Crystals of space group P-4m2: lattice parameter a, longitudinal speed of sound and elastic constant C11

All entries are calculated values: the lattice parameter a, longitudinal speed of sound and elastic constant C11 of 11 crystals of space group P-4m2, computed with vdW-DF-cx using SIESTA 5.4.2.

| crystal | a (Å) | longitudinal speed of sound (km/s) | C11 (GPa) |
|---|---|---|---|
| GeSnPb2 | 4.66 | 2.84 | 59 |
| GaTlSb2 | 4.54 | 3.11 | 66 |
| GaAgTe2 | 4.35 | 3.71 | 76 |
| In2SbP | 4.42 | 3.96 | 87 |
| AgGaS2 | 3.75 | 4.45 | 104 |
| Al2SbAs | 4.21 | 5.11 | 110 |
| Al3CuP2Se2 | 3.92 | 5.85 | 131 |
| Si3Sn | 4.06 | 6.07 | 140 |
| Si3Ge | 3.92 | 7.19 | 166 |
| HfSnC2 | 3.59 | 4.91 | 236 |
| HfSiC2 | 3.30 | 5.61 | 321 |

HfSiC2 and GeSnPb2 mark the two ends of the elastic constant C11 range, at 321 GPa and 59 GPa respectively. Elastic constant C11 and lattice parameter a are negatively correlated in this set: crystals whose elastic constant C11 is higher mostly have a smaller lattice parameter a. Compared with AgGaS2, Si3Sn combines a higher elastic constant C11 (140 GPa versus 104 GPa) with a larger lattice parameter a (4.06 Å versus 3.75 Å), contrary to the tendency stated above. For the crystals that contain silicon, 3 in number, the elastic constant C11 averages 209 GPa. The others average 109 GPa.